## Calculated Young's modulus, Poisson's ratio and Fermi velocity of crystals of the CsCl type

This table gives calculated values of Young's modulus, Poisson's ratio and Fermi velocity for 10 crystals of the CsCl type. The calculations were done with r2SCAN in GPAW.

```
crystal  Young's modulus (GPa)  Poisson's ratio  mean Fermi velocity (×10⁵ m/s)
NaHg                      16.7           0.3725                          10.804
LaMg                      50.9           0.2535                           3.515
LaAg                      51.4           0.3449                           5.297
YIn                       61.0           0.3353                           4.778
LaTe                      72.8           0.3006                           3.875
YCd                       82.5           0.2792                           4.234
LiPt                     127.8           0.3258                          10.895
TaNb                     137.6           0.3791                           5.751
ZnRh                     204.0           0.3186                           5.878
GaRu                     270.0           0.3044                           5.122
```

As a rule, crystals with a higher Poisson's ratio also have a higher Fermi velocity, though there are exceptions. Not every pair follows this. The Fermi velocity of TaNb (5.751 ×10⁵ m/s) is lower than that of LiPt (10.895 ×10⁵ m/s), even though TaNb has a higher Poisson's ratio, 0.3791 against 0.3258. The Fermi velocity ranges from 3.515 ×10⁵ m/s for LaMg up to 10.895 ×10⁵ m/s for LiPt.